**Computed density, band gap and mean nearest-neighbour distance for crystals that contain lithium**

Listed below are the density, band gap and mean nearest-neighbour distance of 12 crystals that contain lithium, as calculated with LDA in VASP. Of the listed quantities, only the mean atomic mass is not a calculated result, since the formula fixes it.

| crystal | mean atomic mass (u) | density (g/cm³) | band gap (eV) | mean nearest-neighbour distance (Å) |
|---|---|---|---|---|
| LiAlPbBi2 (Pmmm) | 131.82 | 7.3 | 0.000 | 2.872 |
| Li2AgSb (Heusler) | 60.88 | 6.3 | 0.000 | 2.758 |
| Li2Ag4S3 (P-3m1) | 60.17 | 6.0 | 0.000 | 2.501 |
| LiTiSe2 (P-3m1) | 53.19 | 5.2 | 0.000 | 2.569 |
| LiGa2Ni (Heusler) | 51.27 | 7.2 | 0.000 | 2.490 |
| Li5InTl (R3m) | 50.56 | 5.0 | 0.000 | 2.741 |
| Li2AlAg (F-43m) | 37.18 | 4.2 | 0.000 | 2.663 |
| Li5InTeN2 (P4/mmm) | 33.90 | 3.6 | 0.523 | 2.109 |
| LiZnN (P4_2/mmc) | 28.78 | 5.1 | 0.320 | 2.089 |
| Li2CuO2 (Imm2) | 21.88 | 3.7 | 0.000 | 1.907 |
| KLiF2 (P4/mmm) | 21.01 | 2.5 | 5.671 | 2.406 |
| LiAlSi (half-Heusler) | 20.67 | 2.1 | 0.000 | 2.535 |

Sorting by mean atomic mass brings out a trend: the mean nearest-neighbour distance is mostly larger where the mean atomic mass is higher, even if not in every case. One exception is Li5InTeN2: its mean atomic mass is higher than that of LiAlSi (33.90 u against 20.67 u), yet its mean nearest-neighbour distance is smaller, at 2.109 Å against 2.535 Å.